Point defects in crystals that contain niobium compared by maximum atomic spin moment and maximum gap near the Fermi level

The table below gives the calculated maximum atomic spin moment and maximum gap near the Fermi level of 9 point defects in crystals that contain niobium, obtained with r2SCAN in VASP 6.6.1. The geometries used here come from an earlier relaxation with PBE.

```
crystal    crystal structure                            defect  max. spin moment of an atom (μB)  max. gap near the Fermi level (eV)
YNbO4                   P2_1  Y interstitial, cell of 25 atoms                              0.58                               1.960
KNbO3                    R3m      Nb vacancy, cell of 34 atoms                              0.75                               1.876
Li2TaNbO6                 R3      Nb vacancy, cell of 39 atoms                              0.88                               1.757
NbTl3Se4               I-43m        Mo-doped, cell of 32 atoms                              0.83                               1.639
LaNbO4                I4_1/a        Ba-doped, cell of 24 atoms                              0.09                               4.499
NbVO5                     Cm  V interstitial, cell of 29 atoms                              1.31                               1.405
Y2TaNbO8                  C2        Zr-doped, cell of 24 atoms                              0.38                               3.635
LiNbMnO4              P4_322         F-doped, cell of 28 atoms                              4.48                               1.552
NaLiNb2O6                 R3                            25% Ti                              0.17                               3.251
```

- In most cases a crystal with a larger maximum gap near the Fermi level has a smaller maximum atomic spin moment.
- One exception is the Nb vacancy in Li2TaNbO6, whose maximum gap near the Fermi level of 1.757 eV is larger than the 1.639 eV of Mo-doped NbTl3Se4, whilst its maximum atomic spin moment, 0.88 μB, is larger than 0.83 μB.
- The mean maximum atomic spin moment is 1.84 μB for the 3 crystals that contain lithium and 0.66 μB for the others.
- Of these crystals, F-doped LiNbMnO4 has the largest maximum atomic spin moment, at 4.48 μB, whilst Ba-doped LaNbO4 has the smallest maximum atomic spin moment, at 0.09 μB.